**Calculated mean nearest-neighbour distance and Debye temperature of crystals that contain tellurium**

Using GPAW at the LDA level, we obtain the mean nearest-neighbour distance and Debye temperature of 17 crystals that contain tellurium, listed in the table.

```json
[
  {"crystal": "CuBTe2", "structure": "I-42d", "mean nearest-neighbour distance (Å)": 2.3188, "elastic Debye temperature (K)": 328},
  {"crystal": "BeTe", "structure": "zinc blende", "mean nearest-neighbour distance (Å)": 2.4056, "elastic Debye temperature (K)": 338},
  {"crystal": "Zn2TeSe", "structure": "P3m1", "mean nearest-neighbour distance (Å)": 2.4564, "elastic Debye temperature (K)": 253},
  {"crystal": "Mg3TeS2", "structure": "P3m1", "mean nearest-neighbour distance (Å)": 2.4711, "elastic Debye temperature (K)": 266},
  {"crystal": "LiGa2CuTe4", "structure": "I-4", "mean nearest-neighbour distance (Å)": 2.5579, "elastic Debye temperature (K)": 212},
  {"crystal": "Mg4TeSe3", "structure": "P-43m", "mean nearest-neighbour distance (Å)": 2.5780, "elastic Debye temperature (K)": 226},
  {"crystal": "ZnTe", "structure": "wurtzite", "mean nearest-neighbour distance (Å)": 2.5850, "elastic Debye temperature (K)": 233},
  {"crystal": "ZnTe", "structure": "zinc blende", "mean nearest-neighbour distance (Å)": 2.5880, "elastic Debye temperature (K)": 235},
  {"crystal": "MgCd2Te2S", "structure": "I-4m2", "mean nearest-neighbour distance (Å)": 2.6344, "elastic Debye temperature (K)": 184},
  {"crystal": "Cd2TeSe", "structure": "P-4m2", "mean nearest-neighbour distance (Å)": 2.6530, "elastic Debye temperature (K)": 176},
  {"crystal": "Cd3HgTe2Se2", "structure": "Pmm2", "mean nearest-neighbour distance (Å)": 2.6709, "elastic Debye temperature (K)": 162},
  {"crystal": "ZnHg2Te3", "structure": "I-4m2", "mean nearest-neighbour distance (Å)": 2.6942, "elastic Debye temperature (K)": 163},
  {"crystal": "LiIn2AgTe4", "structure": "I-4", "mean nearest-neighbour distance (Å)": 2.7016, "elastic Debye temperature (K)": 163},
  {"crystal": "Tl2TeCl6", "structure": "Fm-3m", "mean nearest-neighbour distance (Å)": 2.7119, "elastic Debye temperature (K)": 161},
  {"crystal": "Rb2TeCl6", "structure": "Fm-3m", "mean nearest-neighbour distance (Å)": 2.7295, "elastic Debye temperature (K)": 191},
  {"crystal": "Cd3HgTe4", "structure": "P-43m", "mean nearest-neighbour distance (Å)": 2.7675, "elastic Debye temperature (K)": 161},
  {"crystal": "K2Li2TeS", "structure": "Imma", "mean nearest-neighbour distance (Å)": 2.7814, "elastic Debye temperature (K)": 261}
]
```

Sorting by Debye temperature, we find that the mean nearest-neighbour distance mostly falls as the Debye temperature rises. A comparison of K2Li2TeS and MgCd2Te2S runs against this tendency. K2Li2TeS has the higher Debye temperature of the two (261 K against 184 K), while its mean nearest-neighbour distance (2.7814 Å) is larger than that of MgCd2Te2S (2.6344 Å).

Another exception concerns Rb2TeCl6 and Cd3HgTe2Se2. The Debye temperature of Rb2TeCl6 reaches 191 K, while that of Cd3HgTe2Se2 is 162 K, but the mean nearest-neighbour distance of Rb2TeCl6 is larger at 2.7295 Å compared with 2.6709 Å for Cd3HgTe2Se2. Grouping the 3 crystals that contain mercury gives a mean Debye temperature of 162 K. Outside this group the mean is 230 K.